## Summary of density, band gap and mean nearest-neighbour distance for crystals of space group P3 that contain oxygen

The following table gives density, band gap and mean nearest-neighbour distance for 9 crystals of space group P3 that contain oxygen. These are calculated values, obtained with GPAW at the PBEsol level. Unlike the other columns, the mean atomic mass is fixed by the formula and not calculated.

\begin{tabular}{lrrrr}
\hline
crystal & density (g/cm³) & mean atomic mass (u) & band gap (eV) & mean nearest-neighbour distance (Å) \\
\hline
TiSi3O8 & 2.049 & 22 & 4.34 & 1.643 \\
Na2PBrO8 & 1.449 & 24 & 0.00 & 1.701 \\
Si3SnO8 & 2.607 & 28 & 3.42 & 1.651 \\
TiSi2SnO8 & 2.508 & 29 & 3.57 & 1.708 \\
HfTiSi2O8 & 2.646 & 34 & 4.26 & 1.673 \\
Ba3Si6N4O9 & 4.175 & 35 & 4.40 & 1.793 \\
KNaTeO3 & 3.811 & 40 & 3.49 & 2.097 \\
SiSn3O8 & 3.318 & 43 & 2.35 & 1.804 \\
SiGePb2O8 & 4.309 & 54 & 1.36 & 1.754 \\
\hline
\end{tabular}

At the top of the range for mean nearest-neighbour distance is KNaTeO3, with 2.097 Å. At the bottom is TiSi3O8, with 1.643 Å. There is a general tendency for the mean atomic mass to be higher where the mean nearest-neighbour distance is larger. This does not hold for every pair. KNaTeO3 has the larger mean nearest-neighbour distance (2.097 Å against 1.754 Å for SiGePb2O8), yet its mean atomic mass is lower: 40 u against 54 u.